This table holds calculated bulk modulus and elastic constant C13 for 13 crystals of space group R-3m. I ran the calculations in UPET at the PET-OMat-S level.

```
crystal     bulk modulus (GPa)  C13 (GPa)
GdYSb2                    55.2         42
Al7Ag                     75.3         58
AlGaCu                    84.4         60
Li2NiAg4Pt                88.4         52
Co3Ag3Sn2                102.2         58
CoCu5                    107.0         99
HfNiSi4                  132.4         71
MnFeCo3Pd3               160.1         85
ScAl2GaN4                219.1         79
Ta2Co9Mo                 223.3        119
NbCr4C5                  238.0        163
Zr2Nb2CrC5               245.3        143
Cr7W6                    245.9        185
```

In most pairs of crystals, the one with the higher elastic constant C13 also has the higher bulk modulus. One deviation concerns CoCu5 and ScAl2GaN4: with 99 GPa against 79 GPa, CoCu5 has the higher elastic constant C13, yet its bulk modulus, 107.0 GPa, is lower than the 219.1 GPa of ScAl2GaN4. The bulk modulus of Cr7W6, 245.9 GPa, is the highest in the table, and that of GdYSb2, 55.2 GPa, is the lowest. A mean bulk modulus of 243.1 GPa is found for the 3 crystals that contain chromium, against 124.7 GPa for the remaining ones.